**Point defects in crystals that contain silicon: maximum gap near the Fermi level, maximum atomic spin moment, change in volume per atom and distance to the site's neighbours**

The table lists maximum gap near the Fermi level, maximum atomic spin moment, change in volume per atom and distance to the site's neighbours for 8 point defects in crystals that contain silicon, all calculated with PBE in VASP.

```
crystal,crystal structure,defect,max. gap near the Fermi level (eV),max. spin moment of an atom (μB),change in volume (%),mean distance to neighbours (Å)
CaSiSnO5,C2/c,"Fe-doped, cell of 32 atoms",0.9,3.1,-2.475,1.98
LaScSi2O7,C2,7.14% N,2.8,0.5,1.369,1.72
ZrSiO4,I4_1/amd,"N-doped, cell of 36 atoms",3.2,0.5,0.644,1.72
Si2GeO6,C2,4.17% H,2.1,0.3,2.018,1.84
Y2Si2O7,C2/m,16.7% Ga,4.7,0.3,2.509,1.84
SiO2,P3_121,"B-doped, cell of 27 atoms",5.4,0.2,-3.196,1.47
Si3Ge3N8,C2,"Sb-doped, cell of 28 atoms",1.1,0.2,3.684,2.11
Ge2SiN4,I-42d,"B-doped, cell of 28 atoms",2.2,0.1,-2.484,1.60
```

The distance to the site's neighbours and the maximum gap near the Fermi level tend to move in opposite directions: a crystal whose distance to the site's neighbours is larger usually has a smaller maximum gap near the Fermi level. Against the trend, the maximum gap near the Fermi level of Y2Si2O7 with 16.7% Ga (4.7 eV) is larger than that of B-doped Ge2SiN4 (2.2 eV), even though the distance to the site's neighbours of Y2Si2O7 with 16.7% Ga is larger, 1.84 Å against 1.60 Å. B-doped SiO2 shows the largest maximum gap near the Fermi level here (5.4 eV), Fe-doped CaSiSnO5 the smallest (0.9 eV).